Data on elastic constant C33, mean nearest-neighbour distance, elastic constant C11 and density for crystals of space group R-3m

The table lists the elastic constant C33, mean nearest-neighbour distance, elastic constant C11 and density of 7 crystals of space group R-3m, calculated with MACE-MPA-0 in MACE.

```
crystal    C33 (GPa)  mean nearest-neighbour distance (Å)  C11 (GPa)  density (g/cm³)
MgPtO2         416.8                               1.9778     163.49              8.8
RbKCu2O3        17.4                               2.1683      79.92              2.8
CaZnO2         251.0                               2.2647     208.31              4.7
FeRuSi4        180.8                               2.3535     170.22              5.3
Fe5Pd3Pt2      266.8                               2.6230     228.14             11.4
Cu3Au3Sn2       73.4                               2.7544     130.42             12.2
InAgAuPd       177.7                               2.8465     152.36             12.1
```

In most cases, the elastic constant C33 is higher where the elastic constant C11 is higher. CaZnO2 departs from this trend: its elastic constant C11 of 208.31 GPa exceeds the 163.49 GPa of MgPtO2, yet its elastic constant C33 of 251.0 GPa is lower than the 416.8 GPa of MgPtO2. At the extremes of elastic constant C33 lie MgPtO2, with 416.8 GPa, and RbKCu2O3, with 17.4 GPa.